### Calculated minimum direct gaps for crystals of three elements

I calculated the minimum direct gaps of 17 crystals of three elements with PBEsol, using FLEUR MaX-R8.1, and collected the results in the following table. Before these calculations, all structures had been relaxed with PBE. No calculation was needed for the mean atomic mass, as it was obtained from the formula of each crystal.

| crystal | mean atomic mass (u) | minimum direct gap (eV) |
|---|---|---|
| BaSrF4 (P4/mmm) | 50.16 | 6.482 |
| LiTaO3 (C2/c) | 47.18 | 4.179 |
| LaLuO3 (P2_1/m) | 72.38 | 3.988 |
| KSrBr3 (P4/mbm) | 73.29 | 3.873 |
| LiNbO3 (R3c) | 29.57 | 3.531 |
| MgTiO3 (I4/mcm) | 24.03 | 2.261 |
| CaBi2O4 (spinel) | 74.58 | 1.708 |
| YInN2 (R-3m) | 57.94 | 1.662 |
| CaMg2As2 (P-3m1) | 47.71 | 1.449 |
| Y3InN4 (C2/m) | 54.70 | 1.360 |
| Mg2TeS (R3m) | 52.07 | 1.341 |
| B3SbAs2 (Imm2) | 50.67 | 1.315 |
| MgZn3Se4 (Pmm2) | 67.04 | 1.313 |
| Sc5Al2N7 (R-3m) | 26.91 | 1.230 |
| Cu2ICl (Pmc2_1) | 72.36 | 0.668 |
| Al4P3N (P-43m) | 26.86 | 0.541 |
| CuAgCl2 (P3m1) | 60.58 | 0.240 |

The largest minimum direct gap in the table was found for BaSrF4, at 6.482 eV, while the smallest minimum direct gap was that of CuAgCl2, at 0.240 eV. Sorting the crystals by minimum direct gap did not bring them into any recognisable order of mean atomic mass.